Crystals of space group C2: minimum optical phonon frequency, Young's modulus and bulk modulus

Calculations with PBEsol in VASP were carried out for 9 crystals of space group C2. The table lists the resulting minimum optical phonon frequency, Young's modulus and bulk modulus. No calculation was needed for the mean atomic mass, which followed from the formula.

```
crystal	mean atomic mass (u)	min. optical phonon at Γ (cm⁻¹)	Young's modulus (GPa)	bulk modulus (GPa)
TiGe2O6	32	89.1	36	20.17
Te8O	115	27.9	45	34.91
Al2CdTe2Se2	83	51.7	47	33.70
SiGeS2O2	33	69.9	52	32.27
AlIn3Sb2As2	96	46.2	65	51.24
Ga2Cu2TeS3	61	68.7	88	76.57
Si3CO8	19	80.6	98	32.07
Cu2B2SeS3	40	86.3	160	120.93
LuYSi2O7	39	102.1	167	150.74
```

Of all entries, LuYSi2O7 had the highest Young's modulus (167 GPa) and TiGe2O6 the lowest (36 GPa). A higher Young's modulus mostly went together with a higher bulk modulus. The trend did not hold for Si3CO8 compared with Te8O. Although Si3CO8 had the higher Young's modulus (98 GPa versus 45 GPa), its bulk modulus (32.07 GPa) was lower than that of Te8O (34.91 GPa).